## Computed minimum direct gap and effective hole mass for crystals of four elements

This entry collects 10 crystals of four elements. For each one I list the minimum direct gap and effective hole mass, calculated in VASP at the HLE17 level. The crystal structures had been relaxed with PBEsol before these calculations.

```
crystal     structure  minimum direct gap (eV)  hole mass (mₑ)
AlHgSbSe          R3m                    0.458           0.176
MgBeCd2Te4       P3m1                    1.987           0.447
MgZn2BeTe4       P3m1                    2.416           0.437
ZnAlSbSe          R3m                    0.900           0.254
Zn3CdSe2S2       Cmm2                    2.338           0.469
Zn3PbSe2S2       Cmm2                    2.485           1.018
MgZn3Se2S2       Cmm2                    2.897           0.531
AlCdSbSe          R3m                    1.216           0.239
Zn3SnSe2S2       Cmm2                    2.265           0.907
MgBeHg2Te4       P3m1                    0.757           0.243
```

Where the effective hole mass is larger, the minimum direct gap is usually larger too. The rule is not strict. One exception is Zn3SnSe2S2: its effective hole mass is larger than that of MgZn2BeTe4 (0.907 mₑ against 0.437 mₑ), yet its minimum direct gap is smaller (2.265 eV against 2.416 eV). The effective hole mass runs from 0.176 mₑ for AlHgSbSe up to 1.018 mₑ for Zn3PbSe2S2.